Below, the volume per atom, bulk modulus, shear modulus and density are listed for 12 crystals of three elements. These values were obtained from calculations with MACE-MPA-0 in MACE 0.3.16.

```
crystal   structure  volume per atom (Å³)  bulk modulus (GPa)  shear modulus (GPa)  density (g/cm³)
SrCuGe3        Fmm2                 20.76               53.54                 17.8             5.90
Li8IrO6      P6_3cm                 10.04               65.36                 29.9             3.79
Ga3AsP2        Imm2                 21.74               78.27                 42.4             4.41
LaScO3         P2/m                 14.34              103.12                 43.0             5.37
In2WB2         Imm2                 15.16              107.52                 35.1             9.53
Ti3Al2Ga       P2/m                 15.97              124.39                 70.8             4.63
YGa5N6           Cm                 12.56              132.01                 48.5             5.75
RuTeSe       Pmn2_1                 21.14              136.44                 68.5             8.05
Ta3NbO8        C2/m                 12.06              233.09                 74.2             8.76
Ru6Si2Ge      P-62m                 13.92              252.85                 87.0             9.75
ZrTiN2       P4/mmm                 11.13              254.22                124.9             6.23
HfWO4        P4/mmm                 10.81              275.62                 97.6            10.91
```

The highest shear modulus in the table is found for ZrTiN2 (124.9 GPa), and the lowest for SrCuGe3 (17.8 GPa). A tendency can be seen for the shear modulus to be higher where the bulk modulus is higher. An exception is seen with In2WB2 and Ga3AsP2: In2WB2 has the higher bulk modulus (107.52 GPa against 78.27 GPa), yet its shear modulus (35.1 GPa) is lower than that of Ga3AsP2 (42.4 GPa).